Table of band gaps for crystals of three elements

We look at 10 crystals of three elements. The table gives their band gaps. The values were calculated in GPAW with RPBE. Before these calculations, the structures had been relaxed with r2SCAN. The mean atomic mass was worked out from the formula. It is not a result of the calculations.

| crystal | mean atomic mass (u) | band gap (eV) |
|---|---|---|
| Hf6CN3 (Pm) | 112.50 | 0.000 |
| CdPb3S4 (Pmmm) | 107.78 | 0.178 |
| MgPbSe2 (P6_3mc) | 97.36 | 1.424 |
| Ga4BiAs3 (Pmm2) | 89.08 | 0.000 |
| Hf5NbC6 (C2/m) | 88.12 | 0.000 |
| LuYO3 (P3m1) | 62.37 | 4.269 |
| Ba4Nb2O9 (P-3m1) | 58.61 | 3.111 |
| SrSnO3 (cubic perovskite) | 50.87 | 1.505 |
| Sr2TiO4 (I4/mmm) | 41.01 | 2.089 |
| SnSiO4 (I-4) | 35.13 | 3.487 |

There is a trend. A larger band gap tends to go with a lower mean atomic mass. Compare LuYO3 and Sr2TiO4. The band gap is larger for LuYO3, 4.269 eV against 2.089 eV. Still, the mean atomic mass of LuYO3 is higher, 62.37 u against 41.01 u. The mean band gap is 2.892 eV for the 5 crystals that contain oxygen. For the others it is 0.320 eV. Measured band gaps are usually larger than those calculated with RPBE.